The table lists the maximum atomic spin moment and maximum gap near the Fermi level of 11 point defects in crystals that contain tin, calculated with HSE06 in the unnamed plane-wave code. The structures used here come from an earlier relaxation with PBE.

| crystal | crystal structure | defect | max. spin moment of an atom (μB) | max. gap near the Fermi level (eV) |
|---|---|---|---|---|
| Si3SnO8 | Immm | Si vacancy (6-fold site), cell of 35 atoms | 0.576 | 3.222 |
| GeSnO4 | P2_1/c | Ge vacancy, cell of 35 atoms | 0.698 | 1.021 |
| TiMn2SnO6 | R3 | Bi-doped, cell of 40 atoms | 4.210 | 1.868 |
| Zn2GeSnO6 | R3 | N-doped, cell of 40 atoms | 0.636 | 2.628 |
| CdSnF6 | R-3 | Bi-doped, +3% biaxial strain in the (0001) plane, cell of 32 atoms | 0.149 | 2.942 |
| HfZn2SnO6 | R3 | Hf vacancy, cell of 39 atoms | 0.641 | 2.487 |
| SnO2 | Pbcn | Ga-doped, cell of 24 atoms | 0.452 | 1.452 |
| Si2GeSnO8 | Cmmm | Si vacancy, cell of 23 atoms | 0.682 | 2.274 |
| Si7Ge6Sn | R3m | H interstitial, cell of 43 atoms | 0.023 | 0.425 |
| SnSiO4 | P-42_1m | Si vacancy, cell of 23 atoms | 0.626 | 1.924 |
| ZnCdGeSnO6 | R3 | Al-doped, cell of 40 atoms | 0.111 | 2.959 |

In this set of crystals, maximum gap near the Fermi level and maximum atomic spin moment appear to be unrelated.